# Computed values of mean nearest-neighbour distance, formation energy, minimum direct gap and density for crystals that contain scandium

Calculations with PBE in VASP 6.6.1 give the mean nearest-neighbour distance, formation energy, minimum direct gap and density listed below for 12 crystals that contain scandium.

| crystal | structure | mean nearest-neighbour distance (Å) | formation energy (eV/atom) | minimum direct gap (eV) | density (g/cm³) |
|---|---|---|---|---|---|
| BaSc2Si2O8 | P-3c1 | 1.78 | −3.1328 | 4.609 | 3.1 |
| ScTi2AgO6 | I-42m | 2.05 | −2.5696 | 1.756 | 5.2 |
| Sc2AsPO8 | I-4m2 | 1.73 | −2.5623 | 3.829 | 3.9 |
| ScInO3 | P2/m | 2.11 | −2.3966 | 1.399 | 5.6 |
| Sc3InN4 | P4/mmm | 2.25 | −1.3258 | 0.343 | 5.3 |
| Sc2AlGaN4 | Pm | 1.97 | −1.2454 | 2.667 | 3.9 |
| Sc5AlIn2N8 | P3m1 | 2.08 | −1.1582 | 1.501 | 4.3 |
| YScGaN3 | Pm | 2.18 | −1.1095 | 1.119 | 5.5 |
| ScAgSe2 | I4_1/amd | 2.72 | −1.0239 | 1.050 | 5.7 |
| Sc4CdAs4S | R3m | 2.60 | −0.8451 | 1.407 | 3.7 |
| Sc2GaInN4 | P2/m | 2.24 | −0.8131 | 1.834 | 6.0 |
| CaSc2Si2 | P4mm | 2.70 | −0.2693 | 0.536 | 2.1 |

Crystals with a larger minimum direct gap tend to have a smaller mean nearest-neighbour distance. An exception is found in ScAgSe2 and Sc3InN4: although the minimum direct gap of ScAgSe2 is larger (1.050 eV against 0.343 eV), its mean nearest-neighbour distance is larger than that of Sc3InN4 (2.72 Å against 2.25 Å). Similarly, Sc4CdAs4S and YScGaN3 do not conform. The minimum direct gap of Sc4CdAs4S, 1.407 eV, is larger than the 1.119 eV of YScGaN3. Even so, the mean nearest-neighbour distance of Sc4CdAs4S (2.60 Å) is larger than that of YScGaN3 (2.18 Å). Although the minimum direct gap of ScInO3 (1.399 eV) is close to that of Sc4CdAs4S (1.407 eV), their mean nearest-neighbour distance differs clearly: 2.11 Å against 2.60 Å.